Computed formation energy, bulk modulus and Young's modulus for crystals of space group Pmm2

We calculated the formation energy, bulk modulus and Young's modulus of 8 crystals of space group Pmm2 with PET-MAD-S 1.6 in UPET. The results are collected in the table. The mean atomic mass is not a calculated result but follows directly from the formula.

```
crystal      mean atomic mass (u)  formation energy (eV/atom)  bulk modulus (GPa)  Young's modulus (GPa)
CaCdAsI                     88.58                     -0.9053                  23                  15.26
Pb5C3                      134.00                      1.2539                  57                  51.33
Al2In2SbAs3                 78.77                     -0.3999                  58                  74.66
In2CuAg5                   104.07                     -0.0099                  82                  73.16
TaWMo2As4                  107.05                     -0.2414                 179                 282.51
YScIn2N4                    52.44                     -1.0126                 182                 258.10
ZrHfTi2N4                   52.68                     -1.8830                 239                 433.04
VPtIrRe                    156.11                     -0.4079                 257                 341.37
```

Crystals with a higher bulk modulus mostly have a higher Young's modulus as well. The tendency fails for In2CuAg5 and Al2In2SbAs3. Although In2CuAg5 has the higher bulk modulus, 82 GPa against 58 GPa, its Young's modulus of 73.16 GPa is lower than the 74.66 GPa of Al2In2SbAs3.